Calculations with UPET at the PET-OMat-S level have now been completed for 16 crystals that contain gallium, and the table gives their formation energy and density.

| crystal | structure | formation energy (eV/atom) | density (g/cm³) |
|---|---|---|---|
| AlGa2P3 | Cm | −0.4899 | 3.44 |
| Al5GaN6 | P31m | −1.3077 | 3.69 |
| Ga8SbP7 | Cm | −0.3541 | 4.25 |
| Li4Ga4SiGe3 | P-43m | −0.2145 | 4.31 |
| GaAlAs2 | Ima2 | −0.4055 | 4.32 |
| AlGa3As3P | Pm | −0.3870 | 4.44 |
| AlGa2As3 | R3 | −0.3767 | 4.57 |
| Ga4SbAsP2 | Cm | −0.2912 | 4.71 |
| AlGaIn4As5P | Cm | −0.2761 | 4.93 |
| AlGa3Sb4 | P-43m | −0.1414 | 4.99 |
| Ga4InSb4As | R3m | −0.1326 | 5.27 |
| GaInSbAs | Cm | −0.1676 | 5.29 |
| Ga4In2As5N | Cm | −0.1605 | 5.36 |
| Ga3SbN4 | P-43m | 0.0160 | 5.93 |
| Ga2InBi2P | P3m1 | 0.0344 | 6.23 |
| GaNiCuPd | F-43m | −0.3193 | 9.53 |

As a rule, a higher formation energy goes along with a higher density in this table. For AlGa3Sb4 and GaNiCuPd, things go the other way: AlGa3Sb4 leads in formation energy with −0.1414 eV/atom against −0.3193 eV/atom, but its density is lower, at 4.99 g/cm³ compared with 9.53 g/cm³. Of the crystals listed, 7 contain aluminium. Their mean density is 4.34 g/cm³, while the remaining ones average 5.65 g/cm³.